The table lists the maximum gap near the Fermi level and maximum shift of a host atom of 9 point defects in crystals that contain molybdenum, calculated with PBEsol in VASP 6.6.1.

<table>
<tr><th>crystal</th><th>crystal structure</th><th>defect</th><th>max. gap near the Fermi level (eV)</th><th>max. shift of a host atom (Å)</th></tr>
<tr><td>WMoO6</td><td>P4mm</td><td>O vacancy (next to 1 Mo), −1.6% biaxial strain in the (001) plane, cell of 31 atoms</td><td>0.343</td><td>0.520</td></tr>
<tr><td>W3MoO12</td><td>P4</td><td>O vacancy (site 3 of 6), cell of 31 atoms</td><td>0.845</td><td>0.532</td></tr>
<tr><td>Li2HfMoO6</td><td>R3</td><td>F interstitial, cell of 41 atoms</td><td>0.898</td><td>1.672</td></tr>
<tr><td>CsAlMo2O8</td><td>P-3m1</td><td>Mo vacancy, cell of 35 atoms</td><td>1.255</td><td>0.833</td></tr>
<tr><td>AlCuMo2O8</td><td>P2</td><td>Al-on-Mo antisite (4-fold site), cell of 24 atoms</td><td>1.364</td><td>0.160</td></tr>
<tr><td>Na2MoO4</td><td>spinel</td><td>O vacancy, cell of 27 atoms</td><td>2.623</td><td>0.346</td></tr>
<tr><td>K2MoO4</td><td>spinel</td><td>O vacancy, cell of 27 atoms</td><td>2.677</td><td>0.296</td></tr>
<tr><td>MgMoH2O5</td><td>P-1</td><td>O vacancy (site 3 of 5), cell of 35 atoms</td><td>2.749</td><td>0.318</td></tr>
<tr><td>Ba3TiMoO8</td><td>R3m</td><td>Ba vacancy (6-fold site), cell of 25 atoms</td><td>2.851</td><td>0.155</td></tr>
</table>

The O vacancy in WMoO6 marks the lower end of the maximum gap near the Fermi level values with 0.343 eV, and the Ba vacancy in Ba3TiMoO8 the upper end with 2.851 eV. Crystals with a larger maximum shift of a host atom mostly have a smaller maximum gap near the Fermi level. The F interstitial in Li2HfMoO6 departs from this tendency: its maximum shift of a host atom is larger than that of the O vacancy in WMoO6 (1.672 Å against 0.520 Å), yet its maximum gap near the Fermi level is larger (0.898 eV against 0.343 eV).